# Sheets that contain sulfur: minimum direct gap, ionisation energy and electron affinity

r2SCAN+D4 calculations in VASP give the minimum direct gap, ionisation energy and electron affinity of the 6 sheets that contain sulfur listed here. The structures were relaxed beforehand with PBE+D3(BJ).

| crystal | form | minimum direct gap (eV) | ionisation energy (eV) | electron affinity (eV) |
|---|---|---|---|---|
| In2SeS | 2 layers | 1.625 | 6.21 | 4.65 |
| Bi2S3 | single layer | 1.760 | 6.65 | 5.20 |
| Bi4Te3S3 | single layer | 0.998 | 5.66 | 4.94 |
| GaS | 4 layers | 2.344 | 5.92 | 3.90 |
| MgAl2S4 | 2 layers | 2.912 | 5.59 | 3.06 |
| Al2SeS | parallel, Se over Al | 2.929 | 6.05 | 4.00 |

The minimum direct gap mostly falls as the electron affinity rises: a larger electron affinity tends to mean a smaller minimum direct gap. Compare Bi2S3 with In2SeS: electron affinity 5.20 eV against 4.65 eV, minimum direct gap 1.760 eV against 1.625 eV. The electron affinity of Bi2S3 is larger, and still its minimum direct gap is larger. Al2SeS has the largest minimum direct gap, 2.929 eV, and Bi4Te3S3 the smallest, 0.998 eV.